Calculated Poisson's ratio and basal-plane thermal expansion coefficient at 300 K of crystals that contain tin

This table holds the Poisson's ratio and basal-plane thermal expansion coefficient at 300 K for 10 crystals that contain tin. None of it is measured: the numbers were computed with PET-OMAD-S, using UPET 0.3.1. No calculation is needed for the mean atomic mass: it follows from the chemical formula.

```
crystal	Poisson's ratio	basal-plane thermal expansion coefficient at 300 K (×10⁻⁶/K)	mean atomic mass (u)
Au2Sn (I4/mmm)	0.4268	33.2	170.88
SnO2 (I4_1/amd)	0.3654	-1.5	50.24
Cd3SnS4 (P4/mmm)	0.3093	18.6	73.02
K2HgSnTe4 (I-42m)	0.2996	24.4	113.49
SiSn (P-6m2)	0.2785	5.7	73.40
Cs2HgSnTe4 (I-42m)	0.2675	48.0	136.94
KSnAs (P6_3mc)	0.2579	5.3	77.58
NaSnP (P6_3mc)	0.2541	18.0	57.56
SnC (wurtzite)	0.2448	3.0	65.36
NaSnN (P6_3mc)	0.2101	8.1	51.90
```

The largest basal-plane thermal expansion coefficient at 300 K belongs to Cs2HgSnTe4, with 48.0 ×10⁻⁶/K, and the smallest basal-plane thermal expansion coefficient at 300 K to SnO2, with -1.5 ×10⁻⁶/K. Crystals with a larger basal-plane thermal expansion coefficient at 300 K tend to have a higher mean atomic mass as well, though this is a tendency and not a strict rule. For NaSnP and KSnAs the rule breaks down. The basal-plane thermal expansion coefficient at 300 K is 18.0 ×10⁻⁶/K for NaSnP and 5.3 ×10⁻⁶/K for KSnAs, while the mean atomic mass is 57.56 u for NaSnP and 77.58 u for KSnAs, so the mean atomic mass of NaSnP is lower.